Maximum gap near the Fermi level, change in volume per atom and distance to the site's neighbours of point defects in crystals that contain indium from calculation

We calculate the maximum gap near the Fermi level, change in volume per atom and distance to the site's neighbours of 6 point defects in crystals that contain indium with PBE+D3, using CP2K, and collect the results in the table below.

\begin{tabular}{lrrrrr}
\hline
crystal & crystal structure & defect & max. gap near the Fermi level (eV) & change in volume (\%) & mean distance to neighbours (Å) \\
\hline
Ga3InN4 & Pmn2\_1 & 8.33\% Sn & 0.55 & 2.9 & 2.10 \\
InGaZnO4 & R3m & 25\% F & 0.67 & 10.7 & 2.23 \\
GaIn2P3 & P3m1 & Zn-doped, cell of 24 atoms & 0.55 & -2.7 & 2.38 \\
GaInS2 & R3m & Zn-doped, cell of 28 atoms & 0.66 & -1.0 & 2.45 \\
Ga2InAsP2 & P3m1 & 12.5\% Si & 0.53 & 0.5 & 2.46 \\
Cs2InAgCl6 & Fm-3m & 16.7\% Se & 0.24 & 3.0 & 2.63 \\
\hline
\end{tabular}

The maximum gap near the Fermi level ranges from 0.24 eV for Cs2InAgCl6 with 16.7% Se up to 0.67 eV for InGaZnO4 with 25% F. You can see a tendency for the distance to the site's neighbours to be smaller where the maximum gap near the Fermi level is larger. Compare Zn-doped GaInS2 and Ga3InN4 with 8.33% Sn: the maximum gap near the Fermi level is 0.66 eV for Zn-doped GaInS2 and 0.55 eV for Ga3InN4 with 8.33% Sn, while the distance to the site's neighbours is 2.45 Å and 2.10 Å. So Zn-doped GaInS2 has the larger maximum gap near the Fermi level but a larger distance to the site's neighbours.